**Table of densities of states near the Fermi level for crystals that contain nitrogen**

Densities of states near the Fermi level were calculated for 14 crystals that contain nitrogen with PBE in VASP and are collected below. Input structures: relaxed with PBEsol. The mean atomic mass needs no calculation and is given from the formula.

| crystal | structure | mean atomic mass (u) | DOS within 0.2 eV of the Fermi level (states/eV per atom) |
|---|---|---|---|
| Ti3NbN4 | Cmmm | 36.6 | 0.42 |
| Ti2NbN3 | I4/mmm | 38.4 | 0.43 |
| Zr2TiN3 | P-3m1 | 45.4 | 0.34 |
| TaCr3CN3 | P3m1 | 48.9 | 0.41 |
| ZrNbMo2N4 | P2/m | 54.0 | 0.32 |
| NbMo3N4 | Cmmm | 54.6 | 0.62 |
| Zn4OsN4 | P-43m | 56.4 | 0.32 |
| Mo4N3 | I4/mmm | 60.8 | 0.89 |
| Pd4SnN4 | P-43m | 66.7 | 0.95 |
| ZrHfN2 | P-6m2 | 74.4 | 0.26 |
| Hf3NbN4 | Cmmm | 85.6 | 0.36 |
| Hf3TiN2 | Amm2 | 101.9 | 0.44 |
| Ta6CN2 | P312 | 125.1 | 0.29 |
| W2N | I4_1/amd | 127.2 | 0.57 |

Range of density of states near the Fermi level: from 0.26 states/eV per atom for ZrHfN2 to 0.95 states/eV per atom for Pd4SnN4. Mean atomic mass and density of states near the Fermi level show no consistent trend here. The 3 crystals that contain zirconium average 0.31 states/eV per atom in density of states near the Fermi level. The others average 0.52 states/eV per atom. Mean atomic mass is almost the same for ZrNbMo2N4 and NbMo3N4, 54.0 u and 54.6 u. Density of states near the Fermi level differs clearly: 0.32 states/eV per atom and 0.62 states/eV per atom.